We used SevenNet 0.13.0 with SevenNet-l3i5+D3(BJ) to calculate the formation energy and density of 20 crystals that contain selenium. The table shows the values.

```
crystal	formation energy (eV/atom)	density (g/cm³)
Zn2SeS (Pmc2_1)	-0.759	4.7
Al4TeSeS2 (P3m1)	-0.650	3.2
GaInSe2 (P6_3mc)	-0.494	5.3
In4Se3S (Pm)	-0.515	5.2
GaIn3Te2Se2 (P3m1)	-0.347	5.5
Al4Te2SeS (P3m1)	-0.479	3.5
Bi8Se9 (R-3m)	-0.359	8.1
Ge2SeS3 (P3m1)	-0.307	4.4
TiSn2Se3S3 (P3m1)	-0.694	5.1
GeSeS (Pc)	-0.311	4.1
Sn4SeS7 (Cm)	-0.517	4.7
FeSe2 (Pnnm)	-0.475	7.3
AlInSe3 (Cm)	-0.627	5.2
In4Te2SeS (P3m1)	-0.387	5.4
CdHgTeSe (R3m)	-0.274	6.7
Sb2TeSe2 (R-3m)	-0.211	6.4
ZrSnSe3S (P3m1)	-0.918	5.4
Bi2SeO2 (I4/mmm)	-1.078	9.5
Bi2Sb2Se3S3 (Cm)	-0.373	6.5
GaIn5Se5S (P3m1)	-0.505	5.2
```

The highest density in the table is that of Bi2SeO2, 9.5 g/cm³. The lowest is that of Al4TeSeS2, 3.2 g/cm³. We find no clear link between the density and the formation energy here. Although GaIn3Te2Se2 and ZrSnSe3S have similar densities, 5.5 g/cm³ and 5.4 g/cm³, their formation energies of −0.347 eV/atom and −0.918 eV/atom are clearly different. The mean density is 8.0 g/cm³ over the 3 crystals that contain bismuth and 5.1 g/cm³ over the remaining ones.